The table below gives the volumes per atom of 17 crystals of space group R3m, calculated with PBE in the unnamed code. The mean atomic mass follows from the formula of each crystal and was not calculated.

| crystal | volume per atom (Å³) | mean atomic mass (u) |
|---|---|---|
| In2S | 28.36 | 87 |
| SbSe5 | 47.99 | 86 |
| PbF2 | 18.01 | 82 |
| ZnCd2Se2S | 26.40 | 80 |
| Be2Hg | 14.02 | 73 |
| Zr2F | 24.05 | 67 |
| Zr2B | 18.38 | 64 |
| CeO2 | 13.60 | 57 |
| ZnS | 20.18 | 49 |
| BaTiO3 | 13.39 | 47 |
| MoF2 | 13.43 | 45 |
| CoO | 12.25 | 37 |
| LiSnF3 | 14.65 | 37 |
| Si4N | 13.91 | 25 |
| Si3C | 14.70 | 24 |
| SiB6 | 9.66 | 13 |
| MgB5 | 8.16 | 13 |

Of all the crystals listed, SbSe5 has the largest volume per atom (47.99 Å³) and MgB5 the smallest (8.16 Å³). In most cases, going to a crystal with a larger volume per atom also brings a higher mean atomic mass. Si3C and BaTiO3 run against this: Si3C has the larger volume per atom (14.70 Å³ against 13.39 Å³), yet its mean atomic mass is lower (24 u against 47 u). A similar volume per atom does not mean a similar mean atomic mass. For Be2Hg the values are 14.02 Å³ and 73 u, for Si4N they are 13.91 Å³ and 25 u. As a rule, volumes from PBE are slightly larger than measured, so the densities are slightly underestimated.